**Crystals that contain sulfur: elastic constant C33, elastic constant C13 and shear modulus**

The table lists the elastic constant C33, elastic constant C13 and shear modulus of 11 crystals that contain sulfur, calculated with MACE-MPA-0+D3(BJ) in MACE.

```
crystal     structure  C33 (GPa)  C13 (GPa)  shear modulus (GPa)
CdHg4S5         I-4m2         62         52                12.77
Zr2Hf3S10       P-3m1         49         14                24.68
MgZnCd2S4        P3m1        104         43                16.09
Mg3Zn2CdS6       P3m1        108         44                19.27
GaIn3Te2S2       P3m1         38         12                10.64
GaTlSeS          P3m1         48         11                15.46
MoSeS           P-3m1         70         21                37.05
Sn3Se2S4         P3m1         35          8                21.14
In8Se7S          P3m1         38         10                15.14
Zr2TiSe3S3       P3m1         50         12                23.13
MgBeHg2S4        P3m1        123         51                14.86
```

No clear connection between elastic constant C13 and shear modulus appears among the crystals listed.